The table lists the maximum atomic spin moment, surface energy, density of states near the Fermi level and mean nearest-neighbour distance of 9 films that contain iron, calculated with r2SCAN in the unnamed plane-wave code.

| crystal | crystal structure | film | max. spin moment of an atom (μB) | surface energy (J/m²) | DOS within 0.2 eV of the Fermi level (states/eV per atom) | mean nearest-neighbour distance (Å) |
|---|---|---|---|---|---|---|
| ZrFe6Ge4(0001) | R-3m | 19.7 Å | 2.95 | 1.517 | 0.461 | 2.5338 |
| Fe3Pt(311) | Cu3Au type | 4.4 Å | 3.29 | 2.216 | 0.731 | 2.4895 |
| Al3Fe4(101) | I4/mmm | 8.7 Å | 3.01 | 2.196 | 0.535 | 2.4706 |
| FeNi(001) | Pmma | 12.9 Å | 3.15 | 2.107 | 0.592 | 2.4454 |
| FeCo4Ni4(001) | I4/mmm | 6.9 Å | 3.27 | 2.555 | 1.016 | 2.4285 |
| FeCo(110) | CsCl type | 10.0 Å | 3.13 | 2.689 | 0.415 | 2.4235 |
| FeNi3(311) | Cu3Au type | 4.2 Å | 3.30 | 2.633 | 0.699 | 2.3411 |
| Sr2FeO3(001) | Immm | 12.4 Å | 3.46 | 0.724 | 0.117 | 2.1710 |
| Sr2FeCuSO3(100) | P4/nmm | 5.8 Å | 3.90 | 0.937 | 0.078 | 2.1421 |

At the extremes of mean nearest-neighbour distance stand ZrFe6Ge4(0001) with 2.5338 Å and Sr2FeCuSO3(100) with 2.1421 Å. In most pairs of crystals, the one with the larger maximum atomic spin moment has the smaller mean nearest-neighbour distance. The trend fails for Fe3Pt(311) against FeCo(110). With the larger maximum atomic spin moment (3.29 μB against 3.13 μB), Fe3Pt(311) has the larger mean nearest-neighbour distance (2.4895 Å against 2.4235 Å).